## Computed minimum direct gap and formation energy for crystals that contain arsenic

Table 1 lists the minimum direct gap and formation energy of 13 crystals that contain arsenic, calculated at the LDA level with Quantum ESPRESSO. From the formula alone, the mean atomic mass is fixed, so it is not a computed result.

| crystal | structure | minimum direct gap (eV) | formation energy (eV/atom) | mean atomic mass (u) |
|---|---|---|---|---|
| Ga2BAs3 | P3m1 | 0.174 | -0.038 | 62.5 |
| In3AsP2 | Imm2 | 0.183 | -0.207 | 80.2 |
| GaInAsP | P3m1 | 0.270 | -0.257 | 72.6 |
| Al3In3As5P | P3m1 | 0.468 | -0.320 | 69.2 |
| K5AuAsP | P6_3mc | 0.619 | -0.446 | 62.3 |
| In2BAsP2 | Imm2 | 0.632 | -0.072 | 62.9 |
| Al2Ga2InAs5 | Imm2 | 0.650 | -0.340 | 68.3 |
| Al5SbAs2P2 | R3m | 0.688 | -0.415 | 46.8 |
| GaB2AsN2 | Cm | 0.900 | -0.385 | 32.4 |
| La2AsN | P3m1 | 1.115 | -1.085 | 91.7 |
| IrAsS | Pmn2_1 | 1.420 | -0.679 | 99.7 |
| Al5As4P | I-4 | 1.772 | -0.494 | 46.6 |
| CsHgAs3O6 | R3 | 1.889 | -1.289 | 59.5 |

With few exceptions, the formation energy is lower where the minimum direct gap is larger. Exceptions do occur. In2BAsP2 has a larger minimum direct gap than GaInAsP (0.632 eV against 0.270 eV), yet its formation energy is higher (-0.072 eV/atom against -0.257 eV/atom). Averaged over the 3 crystals that contain boron, the formation energy is -0.165 eV/atom. The remaining ones average -0.553 eV/atom.